Below are volume per atom and formation energy for 12 crystals that contain arsenic. The values come from WC calculations run in Quantum ESPRESSO.

| crystal | volume per atom (Å³) | formation energy (eV/atom) |
|---|---|---|
| BAs (NiAs type) | 12.317 | 0.944 |
| BAs (rock salt) | 12.089 | 0.835 |
| WAs (wurtzite) | 17.015 | 0.432 |
| B2AsN (P-4m2) | 9.491 | 0.030 |
| BAs (wurtzite) | 13.655 | -0.006 |
| AlGa2InAs2N2 (P3m1) | 17.661 | -0.043 |
| Cd2SiGeAs4 (I-4) | 24.490 | -0.069 |
| CdSiAs2 (I-42d) | 23.865 | -0.091 |
| AlInSbAs (R3m) | 28.555 | -0.199 |
| AlGa2SbAs2 (P3m1) | 24.834 | -0.225 |
| BaMg2AsP (P3m1) | 25.584 | -0.965 |
| YAsO4 (I4_1/amd) | 13.219 | -2.380 |

The formation energy ranges from -2.380 eV/atom for YAsO4 to 0.944 eV/atom for BAs (NiAs type). Crystals with a larger volume per atom mostly have a lower formation energy. Cd2SiGeAs4 and YAsO4 go against this. Cd2SiGeAs4 has the larger volume per atom (24.490 Å³ against 13.219 Å³), yet its formation energy is higher: -0.069 eV/atom against -2.380 eV/atom.